Calculated elastic constant C12, mean nearest-neighbour distance and density of crystals that contain selenium

For 15 crystals that contain selenium, the elastic constant C12, mean nearest-neighbour distance and density come from calculations with PET-OMat-S in UPET 0.3.1. The table collects them.

| crystal | structure | C12 (GPa) | mean nearest-neighbour distance (Å) | density (g/cm³) |
|---|---|---|---|---|
| Ge2SeS | P4/mmm | 70.3 | 2.78 | 4.945 |
| Sc2NiSe4 | spinel | 52.1 | 2.48 | 4.740 |
| Sc4MnZnSe8 | F-43m | 48.7 | 2.57 | 4.505 |
| MgCd3SeS3 | P3m1 | 42.4 | 2.55 | 4.230 |
| TiCrSe2 | P-3m1 | 42.0 | 2.61 | 5.965 |
| Pb4TeSeS2 | P3m1 | 37.2 | 2.89 | 6.064 |
| Ca2GaCuSe4 | I-42m | 36.4 | 2.57 | 3.825 |
| Be3CdSeS3 | R3m | 35.5 | 2.19 | 3.715 |
| Zn7Te5Se2 | R3m | 30.7 | 2.59 | 5.338 |
| CaMgTeSe | R3m | 29.5 | 2.91 | 4.236 |
| Mn5HgTe4Se2 | P3m1 | 28.6 | 2.66 | 5.123 |
| AlHgSbSe | R3m | 26.4 | 2.57 | 5.848 |
| Pb6SeS5 | P-3m1 | 25.4 | 3.01 | 7.451 |
| MnCrSe2 | P-3m1 | 23.1 | 2.65 | 5.829 |
| Ge2SnTe2Se | P-3m1 | 21.9 | 2.97 | 6.053 |

Of all crystals in the table, Pb6SeS5 has the highest density and Be3CdSeS3 the lowest. Crystals with a larger mean nearest-neighbour distance mostly have a higher density as well. CaMgTeSe and AlHgSbSe go against this. CaMgTeSe has a larger mean nearest-neighbour distance (2.91 Å against 2.57 Å), yet its density is lower (4.236 g/cm³ against 5.848 g/cm³).

Whether every crystal in this list can be made is not shown by these calculations. Some are known only on paper.